**Lattice parameter a and product of resistivity and mean free path across a set of crystals of space group Immm that contain carbon**

For 7 crystals of space group Immm that contain carbon, we collect here the lattice parameter a and product of resistivity and mean free path as calculated with PBE using VASP.

```
crystal  a (Å)  resistivity × mean free path (×10⁻¹⁶ Ω m²)
Nb3CN2    3.13                                         7.3
TaNb2C3   3.18                                         8.1
Ta2VC3    3.11                                         8.2
ZrNb2C3   3.22                                         9.9
Zr2NbC3   3.27                                        12.8
Hf3C2N    3.26                                        13.6
Zr3C2N    3.31                                        14.2
```

There is a general trend for the lattice parameter a to be larger where the product of resistivity and mean free path is larger. Not every crystal follows this pattern. Compare Ta2VC3 and Nb3CN2, whose product of resistivity and mean free path values are 8.2 ×10⁻¹⁶ Ω m² and 7.3 ×10⁻¹⁶ Ω m², respectively. Although the product of resistivity and mean free path of Ta2VC3 is larger, its lattice parameter a (3.11 Å) is smaller than that of Nb3CN2 (3.13 Å). Taken as a group, the 3 crystals that contain zirconium show a mean lattice parameter a of 3.27 Å. For the remaining crystals the mean is 3.17 Å.